The density of states near the Fermi level and work function in this table come from PBE calculations in Quantum ESPRESSO and cover 13 films with (100) faces. I used structures that had already been relaxed with LDA.

```
crystal,crystal structure,film,DOS within 0.2 eV of the Fermi level (states/eV per atom),work function (eV)
Hf2Si(100),I4/mcm,9.7 Å,0.7,3.1
Al2W(100),Cmmm,7.3 Å,0.8,4.5
LaNiBN(100),P4/nmm,7.4 Å,0.4,2.9
Pt2SiGe(100),–,"7 Å, Ge at the surface",0.4,4.8
MnP(100),–,"8 Å, P at the surface",1.0,4.9
VO2(100),rutile,6.8 Å,0.8,5.5
TaRe(100),Cmmm,9.4 Å,0.9,4.0
Mn3P2Te(100),–,"8 Å, Te at the surface",0.7,4.4
Pt4Si2GePb(100),–,"7 Å, Pb at the surface",0.4,4.4
ZrTiSi3Ge(100),C2,8.6 Å,0.4,4.0
Ti3MoN2(100),Imm2,6.2 Å,0.7,3.7
TaWMo(100),Fmm2,7.9 Å,1.0,4.1
InAu3(100),Pmmn,9.4 Å,0.4,4.8
```

I see no clear relation between density of states near the Fermi level and work function in this table. Work function ranges from 2.9 eV for LaNiBN(100) up to 5.5 eV for VO2(100).